Density, formation energy and mean nearest-neighbour distance across crystals of space group P6_3/mmc

For 13 crystals of space group P6_3/mmc, the density, formation energy and mean nearest-neighbour distance were calculated with SevenNet-0, using SevenNet. The results are collected in the table that follows. Mean atomic masses follow from the chemical formulas and are therefore not computed quantities.

```
crystal     density (g/cm³)  formation energy (eV/atom)  mean nearest-neighbour distance (Å)  mean atomic mass (u)
GaCuO2                6.050                       -1.36                                 1.90                 41.32
YAlO3                 4.499                       -3.26                                 1.95                 32.78
Zn2Ga2O5              5.676                       -1.66                                 1.97                 38.91
Zn4AlInO7             5.471                       -1.80                                 1.98                 39.64
LaAgO2                5.841                       -2.24                                 2.17                 69.69
Ba3Nb2PbO9            6.060                       -2.62                                 2.19                 63.27
WN                   15.868                       -0.23                                 2.19                 98.92
TiCr2                 6.253                       -0.21                                 2.53                 50.62
InNiAu               12.463                       -0.08                                 2.67                123.49
Rh3W                 14.087                       -0.33                                 2.71                123.14
TaPd3                13.304                       -0.49                                 2.77                125.05
RbCdBr3               4.094                       -1.35                                 3.02                 87.52
YMg2                  2.929                       -0.09                                 3.15                 45.84
```

Among these crystals, YMg2 has the largest mean nearest-neighbour distance, at 3.15 Å, and GaCuO2 the smallest, at 1.90 Å. A larger mean nearest-neighbour distance usually goes along with a higher mean atomic mass, although the pattern is not strict. One departure from the rule concerns YMg2 and WN. Although YMg2 has the larger mean nearest-neighbour distance (3.15 Å, compared with 2.19 Å), its mean atomic mass of 45.84 u is lower than the 98.92 u of WN.